# Results for crystals that contain nickel: maximum atomic spin moment, density of states near the Fermi level and Fermi velocity

The table below lists the maximum atomic spin moment, density of states near the Fermi level and Fermi velocity of 6 crystals that contain nickel, as they were calculated with revPBE in Quantum ESPRESSO 7.5. Relaxation of the crystal structures had been carried out earlier, with PBE. Unlike the other columns, the mean atomic mass was not calculated but taken from the chemical formula.

| crystal | mean atomic mass (u) | max. spin moment of an atom (μB) | DOS within 0.2 eV of the Fermi level (states/eV per atom) | mean Fermi velocity (×10⁵ m/s) |
|---|---|---|---|---|
| Co2NiRu (Pmm2) | 69 | 1.826 | 1.2 | 2.357 |
| Co2NiRh (Pmm2) | 70 | 1.937 | 1.0 | 2.828 |
| Co2NiIr (Pmm2) | 92 | 1.941 | 1.0 | 2.742 |
| AlCoNi (half-Heusler) | 48 | 0.900 | 1.5 | 1.794 |
| VNi2Sn (Heusler) | 72 | 0.000 | 1.1 | 2.189 |
| MnNi3 (Cu3Au type) | 58 | 3.220 | 0.9 | 2.787 |

As a tendency, the density of states near the Fermi level decreased across the table as the Fermi velocity increased. One exception was Co2NiRu: its Fermi velocity was higher than that of VNi2Sn (2.357 ×10⁵ m/s against 2.189 ×10⁵ m/s), yet its density of states near the Fermi level, 1.2 states/eV per atom, was higher than the 1.1 states/eV per atom of VNi2Sn. The Fermi velocity ranged from 1.794 ×10⁵ m/s for AlCoNi to 2.828 ×10⁵ m/s for Co2NiRh.